**Comparison of crystals of space group Pm-3n by calculated density, mean nearest-neighbour distance and formation energy**

The table reports density, mean nearest-neighbour distance and formation energy for 9 crystals of space group Pm-3n. These values were not measured but calculated, with PET-OMAD-S in UPET 0.3.1. It should be kept in mind that the mean atomic mass follows from the formula and is not a calculated result.

```
crystal  density (g/cm³)  mean nearest-neighbour distance (Å)  formation energy (eV/atom)  mean atomic mass (u)
Nb3Pb             10.778                                2.733                        0.08                121.48
Nb3Pt             11.642                                2.642                       -0.43                118.45
Nb3Sn              9.078                                2.707                       -0.22                 99.36
Nb3In              8.962                                2.710                       -0.01                 98.38
Nb3Ge              8.759                                2.629                       -0.34                 87.84
Nb3Ga              8.611                                2.637                       -0.20                 87.11
V3Pt              10.763                                2.446                       -0.45                 86.98
Nb3Si              7.854                                2.606                       -0.41                 76.70
V3As               7.395                                2.407                       -0.49                 56.94
```

Values of the mean nearest-neighbour distance range from 2.407 Å for V3As to 2.733 Å for Nb3Pb. Crystals with a larger mean nearest-neighbour distance tend to have a higher mean atomic mass as well. The tendency does not hold for Nb3In and Nb3Pt. With a mean nearest-neighbour distance of 2.710 Å, Nb3In exceeds Nb3Pt (2.642 Å), but its mean atomic mass, 98.38 u, is lower than that of Nb3Pt, 118.45 u.